The values below are calculated, not measured. They give the density, volume per atom and formation energy of 15 crystals that contain sulfur, from LDA runs in CP2K 2026.2. The calculations do not give the mean atomic mass. We obtain it from the formula.

```
crystal,structure,density (g/cm³),mean atomic mass (u),volume per atom (Å³),formation energy (eV/atom)
ScS,rock salt,3.9,38.51,16.518,-2.24
MgZn3S4,P3m1,3.7,43.59,19.568,-1.05
Na3ScIn2S6,C2/m,3.7,44.66,19.865,-1.31
TiMoS4,P-6m2,4.4,45.34,17.249,-1.24
Mg4Se3S,Cm,3.0,45.77,25.006,-1.24
SiSeS,P2/m,4.0,46.37,19.109,-0.55
Mg4PbS5,I4/mmm,4.0,46.47,19.069,-1.26
TiSnS4,Imma,4.0,49.14,20.357,-0.93
Zr2CS,P6_3/mmc,6.4,56.63,14.686,-1.59
CdZnS2,R3m,4.7,60.48,21.416,-0.77
GeSeS,C2/m,5.1,61.22,20.123,-0.25
Zn3Se2S,P-3m1,6.3,64.36,17.062,-0.49
Zn2SnSeS2,Imm2,5.8,65.43,18.661,-0.48
InCuSeS,Pmm2,5.5,72.35,21.916,-0.52
Cd4Te2SeS,Pmm2,5.7,101.98,29.559,-0.46
```

In most cases, a crystal with a higher formation energy also has a higher mean atomic mass. This is a tendency, not a law. Zr2CS and MgZn3S4 are a counterexample. With -1.05 eV/atom against -1.59 eV/atom, MgZn3S4 has the higher formation energy. But its mean atomic mass is lower: 43.59 u, against 56.63 u for Zr2CS. The same happens with GeSeS and InCuSeS. Here GeSeS has the higher formation energy (-0.25 eV/atom, while InCuSeS has -0.52 eV/atom). Still, GeSeS has the lower mean atomic mass: 61.22 u against 72.35 u. The mean formation energy is -0.57 eV/atom for the 7 crystals that contain selenium, and -1.30 eV/atom for the rest. The formation energy is highest for GeSeS (-0.25 eV/atom) and lowest for ScS (-2.24 eV/atom).